I used the unnamed code with PBEsol to calculate the lattice parameter a and maximum zone-centre phonon frequency without LO shift of 9 crystals of space group P3m1 that contain arsenic, and the table lists the results.

```
crystal     a (Å)  max. phonon at Γ, no LO shift (cm⁻¹)
Al6AsPN4   3.3419                                   764
In6SbAs4P  4.3175                                   299
GaB2SbAs2  3.6815                                   651
ScAlAsN    3.7558                                   646
In6AsPN4   3.7300                                   534
Ga8As7P    3.9690                                   359
Ga2InAs3   4.1020                                   254
EuAl2GaAs  4.2263                                   293
Ga6AsPN4   3.4090                                   636
```

The table shows a general trend of lower maximum zone-centre phonon frequencies without LO shift in crystals with larger lattice parameters a. Compared with Ga2InAs3, In6SbAs4P has a larger lattice parameter a, 4.3175 Å against 4.1020 Å. Its maximum zone-centre phonon frequency without LO shift, however, is higher: 299 cm⁻¹ for In6SbAs4P and 254 cm⁻¹ for Ga2InAs3. Among these crystals, the lattice parameter a reaches its maximum of 4.3175 Å for In6SbAs4P and its minimum of 3.3419 Å for Al6AsPN4. Crystals that contain nitrogen, of which there are 4, average 3.5592 Å in lattice parameter a, while the others average 4.0593 Å. The lattice parameter a increases steadily along Al6AsPN4 3.3419 Å, Ga6AsPN4 3.4090 Å, In6AsPN4 3.7300 Å, where only one element changes, descending one group.